Crystals that contain silver: formation energy and density

For 13 crystals that contain silver, the formation energy and density were computed with PET-OMAD-S, using UPET. The results are given in the table.

| crystal | formation energy (eV/atom) | density (g/cm³) |
|---|---|---|
| Tl2AgBiCl6 (Fm-3m) | -0.8662 | 5.34 |
| AlAgSeS (P-4) | -0.6594 | 4.58 |
| BaZrAg2Sb4 (P4mm) | -0.4764 | 7.65 |
| KNaAg4S3 (Cm) | -0.4520 | 5.19 |
| Cu3AgBr4 (Pm-3m) | -0.1681 | 6.54 |
| AgHgI2 (P3m1) | -0.1522 | 6.08 |
| InAgAu (half-Heusler) | -0.0409 | 10.73 |
| In3Ag3SnSb (Pm) | 0.0192 | 8.28 |
| In2Ag2Au (Aea2) | 0.0328 | 10.37 |
| AgBiTe2 (R3m) | 0.0393 | 6.53 |
| Ag2Sn (R-3m) | 0.0688 | 9.50 |
| Ag2AuPd2 (Aea2) | 0.1439 | 11.82 |
| Ag3Bi (P-6m2) | 0.1830 | 10.85 |

Of all the crystals listed, Ag3Bi has the highest formation energy, at 0.1830 eV/atom. The lowest value belongs to Tl2AgBiCl6, at -0.8662 eV/atom. The density and the formation energy tend to go together in this table: a higher density usually comes with a higher formation energy. Compare BaZrAg2Sb4 with AgHgI2. Although BaZrAg2Sb4 has the higher density (7.65 g/cm³ versus 6.08 g/cm³), its formation energy of -0.4764 eV/atom is lower than the -0.1522 eV/atom of AgHgI2. Averaged over the 3 crystals that contain gold, the formation energy is 0.0453 eV/atom. For the remaining crystals the mean is -0.2464 eV/atom.